### Calculated distance to the site's neighbours and change in volume per atom of point defects in crystals that contain indium

Using VASP with PBEsol, the distance to the site's neighbours and change in volume per atom were calculated for 16 point defects in crystals that contain indium, and the table below gives the values.

```
crystal      crystal structure                                                              defect  mean distance to neighbours (Å)  change in volume (%)
AlGaIn2P4                   Cm                       25% Si, −2% biaxial strain in the (001) plane                           2.3208                -1.610
Al3GaIn2N6                  Cm                                          Zn-doped, cell of 36 atoms                           2.0332                -1.473
In2SbAs                    R3m                                          Hg-doped, cell of 28 atoms                           2.7123                -0.461
AlGaIn2Sb4               I-42m                                          Zn-doped, cell of 32 atoms                           2.6233                -0.421
In2Au             antifluorite                                          Cd-doped, cell of 24 atoms                           2.8418                -0.389
YSc3InN5                   R3m                                           O-doped, cell of 30 atoms                           2.3196                -0.278
Al2InN3                 P6_3mc                                           C-doped, cell of 36 atoms                           2.0587                 0.473
AlInPt                   I-4m2                   12.5% Ag, +3.6% biaxial strain in the (001) plane                           2.7873                 0.784
Al2In2SbAs3                R3m                                          Hg-doped, cell of 32 atoms                           2.7008                 0.824
GaInN2                    P3m1                                                             12.5% O                           2.1129                 0.924
InCuSe2                  I-42d                                          Pb-doped, cell of 32 atoms                           2.8109                 1.301
InAlSb2                  I-42d                                          Te-doped, cell of 32 atoms                           2.8501                 1.374
Al2InAs3                  P3m1  Pb-doped, −1% biaxial strain in the (0001) plane, cell of 24 atoms                           2.7373                 2.066
In2SiGeO7                   Cm                                           H-doped, cell of 33 atoms                           1.8961                 2.274
In5As2P3                    Cm                                                            16.7% Sn                           2.7525                 3.115
Y2Sc2InN5                 R-3m                                                              20% Se                           2.6975                11.900
```

At one end of the range lies Te-doped InAlSb2, with a distance to the site's neighbours of 2.8501 Å. At the other lies H-doped In2SiGeO7, with 1.8961 Å. Judging from these values, distance to the site's neighbours and change in volume per atom are not related in any evident manner.

Close in distance to the site's neighbours (2.7123 Å and 2.6975 Å), the crystals Hg-doped In2SbAs and Y2Sc2InN5 with 20% Se are far apart in change in volume per atom, at -0.461 % and 11.900 %. A mean distance to the site's neighbours of 2.2444 Å is found for the 5 crystals that contain nitrogen, compared with 2.6394 Å for the others.